Crystals of space group Cmme that contain oxygen: density and lattice parameter a

For 6 crystals of space group Cmme that contain oxygen, density and lattice parameter a were calculated with PBEsol using VASP and are tabulated below.

| crystal | density (g/cm³) | a (Å) |
|---|---|---|
| NdClO | 6.16 | 5.58 |
| NdBrO | 6.74 | 5.61 |
| MgCuO2 | 5.33 | 6.01 |
| CuAuO | 10.34 | 6.13 |
| AgAuO | 10.39 | 6.37 |
| NaAgAu2O2 | 8.64 | 6.63 |

Where the density is higher, the lattice parameter a is mostly larger as well. Compared with MgCuO2, NdClO has the higher density (6.16 g/cm³ against 5.33 g/cm³), yet its lattice parameter a of 5.58 Å is smaller than the 6.01 Å of MgCuO2. Of all entries, NaAgAu2O2 has the largest lattice parameter a and NdClO the smallest lattice parameter a, at 6.63 Å and 5.58 Å.